Here are calculated values for 6 crystals of space group P2_1/c that contain carbon, covering minimum direct gaps, obtained with PBEsol+D3(BJ) using VASP 6.6.1. These calculations start from structures that had already been relaxed with r2SCAN+D3(BJ). The mean atomic mass is included for reference and follows from the formula, not from any calculation.

```
crystal  minimum direct gap (eV)  mean atomic mass (u)
C5Cl4                      2.120                  22.4
H3C4S                      2.614                  10.4
C5Br4                      1.848                  42.2
ZnH6C2                     4.419                  10.6
H4C5                       3.106                   7.1
C5F4                       2.984                  15.1
```

Looking at the minimum direct gap, the extremes are ZnH6C2 at 4.419 eV and C5Br4 at 1.848 eV. There is a general tendency for the mean atomic mass to be lower where the minimum direct gap is larger, with some exceptions. One pair that goes against the trend is ZnH6C2 and H3C4S. The minimum direct gap is 4.419 eV for ZnH6C2 and 2.614 eV for H3C4S, while the mean atomic mass is 10.6 u and 10.4 u, so the mean atomic mass of ZnH6C2 is higher despite its larger minimum direct gap.